The table lists the calculated densities of states near the Fermi level of 6 crystals that contain ruthenium, obtained at the revTPSS level with VASP. The structures used here had first been relaxed with PBE. The column of mean atomic masses derived from the formulas, not from the calculations. Whether every one of these crystals could be made was not something the calculations could answer. Some were known only on paper.

| crystal | structure | mean atomic mass (u) | DOS within 0.2 eV of the Fermi level (states/eV per atom) |
|---|---|---|---|
| NaRu2BiO6 | P4mm | 53 | 0.552 |
| NiRuSiGe | P4mm | 65 | 0.354 |
| Nb2Ru3 | R-3m | 98 | 1.134 |
| TiNbAl2Ru4 | P4/mmm | 75 | 0.565 |
| TiNbRu2 | P4/mmm | 86 | 0.771 |
| Ni2Ru3 | P4/mmm | 84 | 1.350 |

The highest density of states near the Fermi level belonged to Ni2Ru3 (1.350 states/eV per atom), the lowest to NiRuSiGe (0.354 states/eV per atom). Broadly, the crystals with the higher densities of states near the Fermi level were also those with the higher mean atomic masses. One exception was NaRu2BiO6 compared with NiRuSiGe. Its density of states near the Fermi level was higher, at 0.552 states/eV per atom versus 0.354 states/eV per atom, but its mean atomic mass, at 53 u, was lower than the 65 u of NiRuSiGe.